Calculated Poisson's ratio, maximum zone-centre phonon frequency without LO shift and estimated Vickers hardness for crystals that contain tin

This section reports calculated values of the Poisson's ratio, maximum zone-centre phonon frequency without LO shift and estimated Vickers hardness for 11 crystals that contain tin. All calculations were carried out in UPET at the PET-MAD-S 1.6 level.

<table>
<tr><th>crystal</th><th>structure</th><th>Poisson's ratio</th><th>max. phonon at Γ, no LO shift (cm⁻¹)</th><th>estimated Vickers hardness (GPa)</th></tr>
<tr><td>Si3SnC4</td><td>P-43m</td><td>0.1781</td><td>829</td><td>23.7</td></tr>
<tr><td>GeSn2N4</td><td>I-42d</td><td>0.2628</td><td>787</td><td>9.4</td></tr>
<tr><td>Sn3N4</td><td>I-43d</td><td>0.2976</td><td>718</td><td>6.7</td></tr>
<tr><td>Si6SnC</td><td>R3m</td><td>0.2545</td><td>571</td><td>8.5</td></tr>
<tr><td>Si4Ge5Sn2C</td><td>Cm</td><td>0.2604</td><td>565</td><td>6.6</td></tr>
<tr><td>Si9Sn</td><td>R3m</td><td>0.2480</td><td>504</td><td>7.3</td></tr>
<tr><td>Si12GeSn</td><td>R3m</td><td>0.2454</td><td>500</td><td>7.5</td></tr>
<tr><td>Si12Ge3Sn</td><td>R3m</td><td>0.2464</td><td>491</td><td>7.3</td></tr>
<tr><td>Si6GeSn</td><td>R3m</td><td>0.2558</td><td>478</td><td>6.8</td></tr>
<tr><td>Si2Ge3Sn</td><td>Cc</td><td>0.2520</td><td>393</td><td>6.1</td></tr>
<tr><td>SiSn</td><td>zinc blende</td><td>0.2961</td><td>337</td><td>4.1</td></tr>
</table>

- The estimated Vickers hardness and the maximum zone-centre phonon frequency without LO shift show a broad tendency to go together. Crystals with a higher estimated Vickers hardness mostly also have a higher maximum zone-centre phonon frequency without LO shift.
- Against this tendency, Si12GeSn has a higher estimated Vickers hardness than Sn3N4 (7.5 GPa and 6.7 GPa) but a lower maximum zone-centre phonon frequency without LO shift (500 cm⁻¹ and 718 cm⁻¹).
- Taken as a group, the 3 crystals that contain carbon have a mean estimated Vickers hardness of 12.9 GPa, against 6.9 GPa for the rest of the table.
- Among the entries, Si3SnC4 has the highest estimated Vickers hardness, at 23.7 GPa, and SiSn has the lowest estimated Vickers hardness, at 4.1 GPa.